This table covers 8 point defects in crystals that contain oxygen. For each crystal it gives substitution energy and change in volume per atom, as calculated with PBEsol in Quantum ESPRESSO 7.5.

\begin{tabular}{lrrrr}
\hline
crystal & crystal structure & defect & substitution energy (eV) & change in volume (\%) \\
\hline
Ca3PbO & Pm-3m & Cl-doped, cell of 35 atoms & 3.762 & 3.921 \\
RuO2 & rutile & N-doped, cell of 24 atoms & 2.264 & 0.356 \\
YClO & P4/nmm & F-doped, cell of 24 atoms & 1.995 & -0.724 \\
Ba2HfPbO6 & P4/mmm & Ni-doped, cell of 40 atoms & 1.603 & -3.696 \\
Na2TaO3 & C2/m & Ca-doped, cell of 36 atoms & -0.396 & 0.153 \\
WMoO6 & P4cc & Nb-doped, cell of 32 atoms & -0.557 & 4.975 \\
ZnCdO2 & P3m1 & Sn-doped, cell of 32 atoms & -1.018 & -0.234 \\
PbTiO3 & P4mm & Hf-doped, cell of 30 atoms & -1.025 & 1.247 \\
\hline
\end{tabular}

The substitution energy does not follow the change in volume per atom in any clear way here.